The table below lists mean nearest-neighbour distance and minimum optical phonon frequency for 7 crystals that contain tin, all calculated with rVV10 in the unnamed plane-wave code.

| crystal | mean nearest-neighbour distance (Å) | min. optical phonon at Γ (cm⁻¹) |
|---|---|---|
| Ti2Sn2SeS7 (P3m1) | 2.5490 | −29.79 |
| VSnS4 (P-3m1) | 2.5084 | −166.72 |
| Zr2Sn2SeS7 (P3m1) | 2.6196 | 18.75 |
| SnS2 (P6_3mc) | 2.6234 | 28.60 |
| Hf2Sn2SeS7 (P3m1) | 2.6092 | 16.53 |
| SnS2 (CdI2 type) | 2.6241 | 182.96 |
| Sn4TeS7 (P3m1) | 2.6591 | 60.50 |

If you compare crystals two at a time, the one with the larger mean nearest-neighbour distance mostly also has the higher minimum optical phonon frequency. Look at Sn4TeS7 and SnS2 (CdI2 type) to see that the rule is not strict: Sn4TeS7 has a larger mean nearest-neighbour distance (2.6591 Å against 2.6241 Å), but a lower minimum optical phonon frequency (60.50 cm⁻¹ against 182.96 cm⁻¹).

Looking at the minimum optical phonon frequency, SnS2 (CdI2 type) sits at the top with 182.96 cm⁻¹, while VSnS4 is at the bottom with −166.72 cm⁻¹. SnS2 (P6_3mc) and SnS2 (CdI2 type) have nearly the same mean nearest-neighbour distance (2.6234 Å and 2.6241 Å), but clearly different minimum optical phonon frequencies: 28.60 cm⁻¹ against 182.96 cm⁻¹. In the series Ti2Sn2SeS7 −29.79 cm⁻¹, Zr2Sn2SeS7 18.75 cm⁻¹, Hf2Sn2SeS7 16.53 cm⁻¹, only one element changes, moving down its group, but the minimum optical phonon frequency does not change in one direction throughout. Negative numbers in this table are not errors. They stand for imaginary frequencies, and an imaginary frequency shows that the structure is not stable in the form given. A word of caution: some of these crystals exist only on paper. Calculations of this kind don't show whether all of them can be made.